## Calculated formation energy, band gap and mean nearest-neighbour distance of crystals that contain mercury

This entry collects calculated values of the formation energy, band gap and mean nearest-neighbour distance for 10 crystals that contain mercury. All calculations were carried out in VASP 6.6.1 at the PBEsol level.

```
crystal	formation energy (eV/atom)	band gap (eV)	mean nearest-neighbour distance (Å)
Cs2HgSe (Heusler)	-0.7663	1.66	3.6619
BaSr2Ca3Hg4 (Pm)	-0.4785	0.00	3.2629
K2HgAs (P6_3/mmc)	-0.2376	0.00	3.2316
Ba2CdHgTe4 (Pmn2_1)	-0.9789	0.89	2.9370
HgPtSn (half-Heusler)	-0.2651	0.00	2.7751
AgHgBr2 (R3m)	-0.2343	0.00	2.7061
Mg3HgSeS3 (Pm)	-1.0714	1.31	2.4747
Zn3HgSe4 (Pm)	-0.5275	0.41	2.4640
Al2HgS4 (I-4)	-0.8427	2.16	2.3038
CdHgW2O8 (P2)	-1.7509	2.27	1.9145
```

A tendency can be seen for the band gap to be smaller in those crystals whose formation energy is higher. One departure from this pattern concerns Cs2HgSe and Ba2CdHgTe4. The formation energy of Cs2HgSe is higher (-0.7663 eV/atom against -0.9789 eV/atom), while its band gap is larger (1.66 eV against 0.89 eV).